The following table holds the effective electron mass, density, minimum direct gap and effective hole mass of 10 crystals of three elements. The values come from calculations in VASP 6.6.1 with revTPSS.

```
crystal   structure  electron mass (mₑ)  density (g/cm³)  minimum direct gap (eV)  hole mass (mₑ)
CsAuBr3      I4/mmm                 0.2            5.392                      0.6           0.184
TiSi3Ge4      P-43m                 0.4            3.886                      0.6           7.180
GaInP2        P-4m2                 0.1            4.455                      1.0           0.170
VCu3S4        P-43m                 1.8            3.969                      1.4           0.736
LiBiO3          R-3                 0.3            6.938                      1.5           2.683
ScBN2          P3m1                 0.9            3.366                      2.1           1.125
NbCu3S4       P-43m                 1.3            4.168                      2.1           0.803
Al5As4P         R3m                 0.3            3.439                      2.3           0.298
GaAlN2         P3m1                 0.2            4.697                      2.6           0.589
LiTaO3          R-3                 2.7            6.953                      4.5           1.642
```

Of all entries, LiTaO3 has the highest density (6.953 g/cm³) and ScBN2 the lowest density (3.366 g/cm³). The table shows no clear relation between the minimum direct gap and the density.